Here are 13 films with (10-10) faces. The minimum direct gap, electron affinity and surface energy in each row come from PBEsol calculations run in GPAW 26.7.0.

| crystal | crystal structure | film | minimum direct gap (eV) | electron affinity (eV) | surface energy (J/m²) |
|---|---|---|---|---|---|
| RbZnBr3(10-10) | P6_3/mmc | 12.7 Å | 3.2 | 2.4 | 0.09 |
| NaSrAs(10-10) | P-62m | 6.7 Å | 0.3 | 2.7 | 0.75 |
| CuI(10-10) | wurtzite | 7.3 Å | 1.6 | 3.1 | 0.16 |
| Li3P(10-10) | P6_3/mmc | 14.6 Å | 0.4 | 3.6 | 1.51 |
| MgTe(10-10) | P6_3mc | 7.9 Å | 2.1 | 3.7 | 0.36 |
| ZnS(10-10) | wurtzite | 9.8 Å | 2.3 | 3.7 | 0.48 |
| Al6SbAs5(10-10) | P31m | 18.3 Å | 1.4 | 3.9 | 0.71 |
| CuCl(10-10) | wurtzite | 9.7 Å | 1.2 | 4.2 | -0.09 |
| HgS(10-10) | P6_3mc | 3.6 Å | 0.8 | 4.3 | 0.25 |
| GaInS3(10-10) | R32 | 5.5 Å | 1.9 | 4.5 | 0.24 |
| Al2Ga3InSb6(10-10) | P31m | 6.6 Å | 0.9 | 4.5 | 0.54 |
| InN(10-10) | wurtzite | 6.1 Å | 0.6 | 4.6 | 1.28 |
| NbSiC2(10-10) | P6_3mc | 5.5 Å | 0.4 | 5.0 | 1.78 |

The surface energy ranges from -0.09 J/m² for CuCl(10-10) up to 1.78 J/m² for NbSiC2(10-10). Crystals with a higher surface energy mostly have a smaller minimum direct gap. Compare ZnS(10-10) and CuCl(10-10). The surface energy of ZnS(10-10) is higher, 0.48 J/m² against -0.09 J/m², but its minimum direct gap is larger: 2.3 eV against 1.2 eV.